Band gaps of crystals that contain zinc

We calculated the band gaps of 10 crystals that contain zinc with TASK, using VASP. The results are collected in the table. Before these calculations, all structures had already been relaxed with HSE06. Unlike the other columns, the mean atomic mass followed directly from the formula.

\begin{tabular}{lrrr}
\hline
crystal & structure & mean atomic mass (u) & band gap (eV) \\
\hline
Ba3ZnN2O & P4/mmm & 74 & 1.31 \\
SrZnAsF & P4/nmm & 62 & 1.60 \\
Mg4ZnHgAs4 & P3m1 & 66 & 1.05 \\
ZnS & P6\_3mc & 49 & 3.79 \\
ZnAl4As4Se & R3m & 55 & 2.47 \\
ZnAlAsSe & R3m & 62 & 2.89 \\
ZnSiAs2 & I-42d & 61 & 1.98 \\
MgZn3Se4 & Cm & 67 & 3.10 \\
ZnPb4Te5 & C2/m & 153 & 0.63 \\
ZnTe & P6\_422 & 96 & 1.53 \\
\hline
\end{tabular}

The band gap was largest for ZnS (3.79 eV) and smallest for ZnPb4Te5 (0.63 eV). Crystals with a higher mean atomic mass mostly had a smaller band gap, though not in every case.

An exception to this was found in MgZn3Se4 compared with ZnSiAs2: 67 u against 61 u for the mean atomic mass, which is higher for MgZn3Se4, but 3.10 eV against 1.98 eV for the band gap, which is larger for MgZn3Se4. ZnTe and Mg4ZnHgAs4 also went against the trend: ZnTe had the higher mean atomic mass (96 u against 66 u), yet its band gap was larger than that of Mg4ZnHgAs4 (1.53 eV against 1.05 eV). Averaged over the 3 crystals that contain selenium, the band gap was 2.82 eV. For the remaining crystals the mean was 1.70 eV.